# Surface energy and mean nearest-neighbour distance for films that contain cobalt

The following table gives surface energy and mean nearest-neighbour distance for 16 films that contain cobalt. These are calculated values, obtained with UPET at the PET-OMAD-S level.

```
crystal,crystal structure,film,surface energy (J/m²),mean nearest-neighbour distance (Å)
LiCoO2(11-20),P6_3mc,5.7 Å,2.131,1.839
NbCoO4(100),C2/m,11.5 Å,1.526,1.868
CoPdO2(11-20),R-3m,7.0 Å,1.711,1.871
CoPtO2(11-20),R-3m,8.4 Å,1.920,1.883
CoHgPd2O4(100),C2/m,11.8 Å,1.576,1.901
CoNiB2(100),C2/m,10.8 Å,2.401,1.927
YCoO3(11-20),R-3c,10.7 Å,1.263,1.937
NaCoO2(11-20),R-3m,8.8 Å,1.769,1.973
CoS(10-10),NiAs type,8.6 Å,0.577,2.212
Co2NiSi6(100),I4/mmm,7.5 Å,1.833,2.281
CoNiGe2(010),Pmc2_1,5.9 Å,2.107,2.284
CoIrSi4(101),P4/mmm,12.8 Å,1.288,2.287
CoNi2Si6(100),I4/mmm,5.7 Å,1.687,2.290
CoGe(001),P2_13,7.0 Å,1.505,2.332
Al2CoRu(110),Heusler,8.3 Å,2.427,2.474
Nb4CoSi(101),P4/mcc,3.9 Å,2.436,2.479
```

For surface energy, the extremes are Nb4CoSi(101) at 2.436 J/m² and CoS(10-10) at 0.577 J/m², the former being the highest and the latter the lowest in the table. For this set of crystals, knowing the surface energy gives little guide to the mean nearest-neighbour distance. The surface energy hardly differs between NbCoO4(100) and CoGe(001) (1.526 J/m², 1.505 J/m²), whereas the mean nearest-neighbour distance does (1.868 Å, 2.332 Å).